Calculations with PW91, carried out in SIESTA 5.4.2, provide the density, volume per atom and band gap of the 7 crystals that contain oxygen listed below.

| crystal | structure | density (g/cm³) | volume per atom (Å³) | band gap (eV) |
|---|---|---|---|---|
| TiNbO4 | Cmmm | 5.00 | 11.337 | 0.00 |
| MnO2 | rutile | 5.06 | 9.506 | 0.00 |
| Sr2ScTaO6 | P4/mmm | 6.07 | 13.608 | 1.26 |
| CaTiO3 | cubic perovskite | 3.87 | 11.677 | 1.84 |
| AlGa3O6 | R3 | 5.63 | 9.793 | 2.89 |
| Al3GaO6 | Cm | 4.06 | 10.079 | 3.49 |
| HfO2 | P4_2/nmc | 10.31 | 11.303 | 4.63 |

The largest volume per atom in the table belongs to Sr2ScTaO6 (13.608 Å³). The smallest belongs to MnO2 (9.506 Å³). The band gap and the volume per atom of these crystals do not appear to be related in any clear way.

Volumes calculated with PW91 tend to be slightly larger than measured ones, so the densities are slightly too low.